# Crystals that contain germanium and their computed Young's modulus, longitudinal speed of sound and Debye temperature

These are my MACE-MPA-0 results from MACE 0.3.16 for 15 crystals that contain germanium, listing the Young's modulus, longitudinal speed of sound and Debye temperature of each.

```
crystal        structure  Young's modulus (GPa)  longitudinal speed of sound (km/s)  elastic Debye temperature (K)
HfSi3Ge2C2            Cm                  113.0                                 5.2                            361
GeSnPb3C3           Pmm2                   90.7                                 3.8                            245
Si3GeSn2N8            Cc                  175.6                                 7.3                            539
ZrHfGe2O8           C222                  156.9                                 6.5                            451
MgCdGe2As4        P222_1                   52.5                                 4.2                            232
CdRe3Ge2          P6/mmm                  148.7                                 4.3                            269
PdIr3SiGe           Pmma                  183.0                                 4.7                            291
Nb2GeO6               R3                   81.6                                 4.6                            363
Si4GeSn2PbO16         Cm                  279.6                                 7.5                            655
Ti2Pt2SiGe        Pmn2_1                  212.4                                 5.3                            371
Ti2SiGe           Pmn2_1                  196.6                                 6.9                            508
ThCr2Ge2          I4/mmm                   76.3                                 4.0                            227
Ru2SiGe             P2_1                  246.9                                 5.7                            454
Ga4SiGeSe2           I-4                   53.0                                 4.1                            240
Th2SiGeO8          I-4m2                  154.3                                 5.8                            404
```

Si4GeSn2PbO16 has the highest longitudinal speed of sound in the table at 7.5 km/s, and GeSnPb3C3 has the lowest longitudinal speed of sound at 3.8 km/s. I see a tendency for a higher Debye temperature to come with a higher longitudinal speed of sound, with a few entries that don't follow it. I'd point to GeSnPb3C3 and MgCdGe2As4 as one exception. The Debye temperature is 245 K for GeSnPb3C3 and 232 K for MgCdGe2As4, while the longitudinal speed of sound is 3.8 km/s for GeSnPb3C3 and 4.2 km/s for MgCdGe2As4, so the longitudinal speed of sound of GeSnPb3C3 is lower despite its higher Debye temperature. Averaged over the 9 crystals that contain silicon, the longitudinal speed of sound is 5.8 km/s. For the rest it is 4.6 km/s.